### Films that contain titanium: work function and surface energy

The values of work function and surface energy shown here for 9 films that contain titanium were obtained from calculations with PBEsol, run in Quantum ESPRESSO.

```
crystal	crystal structure	film	work function (eV)	surface energy (J/m²)
HfTiRuN3(010)	Imm2	6.2 Å	3.335	1.326
HfTiSi2(110)	Pmc2_1	9.0 Å	3.447	2.332
TiTa2(0001)	P-3m1	8.5 Å	3.730	2.924
HfTiNb2C4(010)	C2/m	7.9 Å	3.784	3.587
HfTi(100)	C2	10.5 Å	3.790	2.185
TiAsTe(100)	Immm	5.3 Å	4.263	1.078
TiMoSi4(110)	F222	8.1 Å	4.308	2.601
TiAs2(010)	Pnnm	3.3 Å	4.324	1.027
TiNiGe(010)	Pnma	5.6 Å	4.616	2.473
```

Knowing the work function of a crystal in this set says little about its surface energy.